# Crystals that contain chlorine: calculated minimum direct gaps

The table lists the minimum direct gaps of 8 crystals that contain chlorine, calculated with r2SCAN+rVV10 in VASP. Before these calculations, the structures had been relaxed using rev-vdW-DF2. Unlike the other columns, the mean atomic mass is fixed by the formula and was not calculated.

| crystal | mean atomic mass (u) | minimum direct gap (eV) |
|---|---|---|
| YbGeBiCl (R3m) | 123 | 0.85 |
| AuBiNCl (R3m) | 114 | 0.74 |
| AgBiSeCl2 (Cmcm) | 93 | 1.38 |
| AgBiNCl (R3m) | 92 | 1.61 |
| HgCl2 (R-3m) | 90 | 2.52 |
| AgBiCl2O (Cmcm) | 81 | 1.48 |
| CuBiNCl (R3m) | 80 | 0.70 |
| YbGePCl (R3m) | 78 | 1.60 |

The minimum direct gap and the mean atomic mass do not appear to be related in any consistent way here. Of the crystals listed, HgCl2 has the largest minimum direct gap (2.52 eV) and CuBiNCl the smallest (0.70 eV). For CuBiNCl 0.70 eV, AgBiNCl 1.61 eV, AuBiNCl 0.74 eV, which differ only in one element taken from successive rows of the same group, the minimum direct gap does not vary monotonically. Crystals that contain nitrogen, of which there are 3, have a mean minimum direct gap of 1.02 eV. The rest average 1.57 eV.